Calculated density and maximum zone-centre phonon frequency without LO shift for crystals that contain hafnium

r2SCAN calculations in the unnamed code supplied the density and maximum zone-centre phonon frequency without LO shift of the 13 crystals that contain hafnium in the following table.

| crystal | structure | density (g/cm³) | max. phonon at Γ, no LO shift (cm⁻¹) |
|---|---|---|---|
| HfAg | P4/nmm | 12.310 | 165.10 |
| Hf4PdPt3Ge4 | P-43m | 12.235 | 211.58 |
| HfAlW | P-6m2 | 12.271 | 237.08 |
| ZrHfCO | P4/mmm | 10.068 | 537.46 |
| ZrHfCN | P4/mmm | 9.982 | 541.96 |
| HfWN2 | P-6m2 | 14.793 | 606.93 |
| Hf2CO | P-3m1 | 13.118 | 633.01 |
| HfV3N4 | P4/mmm | 8.412 | 658.28 |
| HfAl2W3C2 | P3m1 | 12.099 | 677.69 |
| ZrHfGe2O8 | I-4 | 7.221 | 797.13 |
| HfSiC2 | P6_3mc | 7.294 | 856.83 |
| Sr2ZrHfO6 | Fm-3m | 6.363 | 867.26 |
| HfSiGe2O8 | Pmmm | 6.735 | 931.84 |

Sorting the table by maximum zone-centre phonon frequency without LO shift shows the density decreasing for the most part. An exception is HfWN2: its maximum zone-centre phonon frequency without LO shift is higher than that of Hf4PdPt3Ge4 (606.93 cm⁻¹ against 211.58 cm⁻¹), yet its density is higher (14.793 g/cm³ against 12.235 g/cm³). Dividing the table by whether the crystals contain tungsten gives a mean density of 13.054 g/cm³ for the 3 that do and 9.374 g/cm³ for those that do not. HfWN2 shows the highest density in the table (14.793 g/cm³), Sr2ZrHfO6 the lowest (6.363 g/cm³).